## Crystals that contain zinc: band gaps

Calculated band gaps for 8 crystals that contain zinc follow. Method: HSE06@PBE, program: GPAW 26.7.0. Before this step, each structure was relaxed with PBE. Mean atomic mass is not a calculated result. It follows from the formula.

```
crystal,structure,mean atomic mass (u),band gap (eV)
MgZnF4,P-42_1m,27.6,7.14
MgZn3O4,P-43m,35.6,2.98
HfTa2ZnO8,P2,61.1,5.55
Na2ZnS2,Ibam,35.1,3.39
BaSrZn2N2F2,P4mm,52.7,2.33
Mg2Zn2TeSe3,Cm,68.0,2.24
BaZnPF,P4/nmm,63.2,1.18
ZnGeO2,Cmc2_1,42.5,2.39
```

The table shows band gap falling as mean atomic mass rises. Crystals with a higher mean atomic mass mostly have a smaller band gap. HfTa2ZnO8 and MgZn3O4 go against this tendency. HfTa2ZnO8 has the higher mean atomic mass (61.1 u against 35.6 u), yet its band gap is larger: 5.55 eV against 2.98 eV. The largest band gap in the table belongs to MgZnF4 (7.14 eV), the smallest to BaZnPF (1.18 eV).